Computed surface energy, density of states near the Fermi level and mean nearest-neighbour distance for films with (10-10) faces

Below are 7 films with (10-10) faces. Their surface energy, density of states near the Fermi level and mean nearest-neighbour distance were calculated with PBEsol. The program was Quantum ESPRESSO.

| crystal | crystal structure | film | surface energy (J/m²) | DOS within 0.2 eV of the Fermi level (states/eV per atom) | mean nearest-neighbour distance (Å) |
|---|---|---|---|---|---|
| Y2In(10-10) | P6_3/mmc | 13.8 Å | 1.19 | 1.020 | 3.11 |
| ZrTi(10-10) | P-3m1 | 5.3 Å | 1.83 | 1.643 | 2.71 |
| TiWGe(10-10) | P-62m | 18.2 Å | 2.35 | 0.787 | 2.55 |
| AlCu(10-10) | R-3m | 5.6 Å | 1.24 | 0.341 | 2.49 |
| MoN(10-10) | P6_3/mmc | 9.8 Å | 2.26 | 0.483 | 2.11 |
| TaN(10-10) | P-62m | 16.5 Å | 2.97 | 0.237 | 2.08 |
| Ti2CO(10-10) | R-3m | 4.3 Å | 3.17 | 0.701 | 1.98 |

As a rule, a larger mean nearest-neighbour distance goes with a higher density of states near the Fermi level in this table. An exception is AlCu(10-10). Its mean nearest-neighbour distance of 2.49 Å is larger than the 1.98 Å of Ti2CO(10-10). Its density of states near the Fermi level of 0.341 states/eV per atom is lower than the 0.701 states/eV per atom of Ti2CO(10-10). ZrTi(10-10) has the highest density of states near the Fermi level, with 1.643 states/eV per atom. TaN(10-10) has the lowest, with 0.237 states/eV per atom.